## Point defects in crystals that contain oxygen: calculated change in volume per atom and distance to the site's neighbours

Calculations with PBEsol in SIESTA were carried out for 9 point defects in crystals that contain oxygen, and the resulting change in volume per atom and distance to the site's neighbours are collected below.

| crystal | crystal structure | defect | change in volume (%) | mean distance to neighbours (Å) |
|---|---|---|---|---|
| WMoO6 | P4mm | 16.7% N | 1.4 | 1.8078 |
| W3MoO12 | Pmm2 | Ta-doped, cell of 32 atoms | 0.8 | 1.9287 |
| Ta2O5 | Cmmm | 10% H | −0.1 | 1.9364 |
| Ag2O | P4_2/nnm | 12.5% N, −0.8% biaxial strain in the (001) plane | −0.8 | 1.9957 |
| MgZn3O4 | P3m1 | 16.7% In | 5.1 | 2.2107 |
| RuBiO3 | R3c | 16.7% P | 12.2 | 2.2390 |
| LuVO4 | I4_1/a | 12.5% Se | 14.4 | 2.2894 |
| GeSn3O8 | Pmmm | P-doped, cell of 24 atoms | 5.1 | 2.4554 |
| Sr3SiO | Pnma | 25% P | 9.1 | 2.8236 |

A general tendency is seen: as the distance to the site's neighbours becomes larger, the change in volume per atom mostly becomes larger too. The tendency does not hold for Ag2O with 12.5% N compared with WMoO6 with 16.7% N. With distance to the site's neighbours values of 1.9957 Å and 1.8078 Å, their changes in volume per atom are −0.8 % and 1.4 %, so the change in volume per atom of Ag2O with 12.5% N is smaller. A further exception is found for P-doped GeSn3O8 and RuBiO3 with 16.7% P: P-doped GeSn3O8 has the larger distance to the site's neighbours (2.4554 Å against 2.2390 Å), yet its change in volume per atom is smaller (5.1 % against 12.2 %). MgZn3O4 with 16.7% In and RuBiO3 with 16.7% P have nearly the same distance to the site's neighbours (2.2107 Å and 2.2390 Å) but clearly different values of the change in volume per atom (5.1 % and 12.2 %). For LuVO4 with 12.5% Se, a change in volume per atom of 14.4 % is obtained, the largest in the table. The smallest, −0.8 %, is obtained for Ag2O with 12.5% N.